### Table of ionisation energy, band gap and electron affinity for films with (010) faces

The table lists ionisation energy, band gap and electron affinity for 11 films with (010) faces. All values are calculated with PBE+D4 in CP2K. Structures were relaxed beforehand with PBEsol.

| crystal | crystal structure | film | ionisation energy (eV) | band gap (eV) | electron affinity (eV) |
|---|---|---|---|---|---|
| CsCNO(010) | Pnma | 9.6 Å | 5.5 | 4.44 | 1.0 |
| Cs2BrClO6(010) | Cm | 6.4 Å | 6.4 | 4.35 | 2.1 |
| KLaC2O6(010) | Cm | 7.8 Å | 6.4 | 4.34 | 2.0 |
| Si2N2O(010) | Cmc2_1 | 8.3 Å | 6.6 | 3.01 | 3.6 |
| Na2CuF4(010) | P2_1/c | 4.6 Å | 5.9 | 2.97 | 2.9 |
| Au2S3(010) | Fdd2 | 3.5 Å | 5.3 | 1.58 | 3.8 |
| BaGa2As2(010) | P2_1/c | 19.7 Å | 3.5 | 0.87 | 2.7 |
| AlGa3Sb4(010) | Cm | 8.7 Å | 4.6 | 0.62 | 4.0 |
| Al2In3As4N(010) | R3m | 6.0 Å | 5.0 | 0.45 | 4.6 |
| Al2InAs2P(010) | Cm | 6.1 Å | 5.2 | 0.44 | 4.8 |
| LaSi(010) | Pnma | 4.0 Å | 2.5 | 0.17 | 2.3 |

Ionisation energy and band gap tend to rise together in this table. For Si2N2O(010) the ionisation energy is higher than for CsCNO(010) (6.6 eV, 5.5 eV), but the band gap is smaller (3.01 eV, 4.44 eV). The same holds for Al2InAs2P(010) against BaGa2As2(010), where the ionisation energy is higher for Al2InAs2P(010) (5.2 eV against 3.5 eV) while the band gap is smaller (0.44 eV against 0.87 eV). The 4 crystals that contain oxygen have a mean band gap of 4.04 eV, the others 1.01 eV.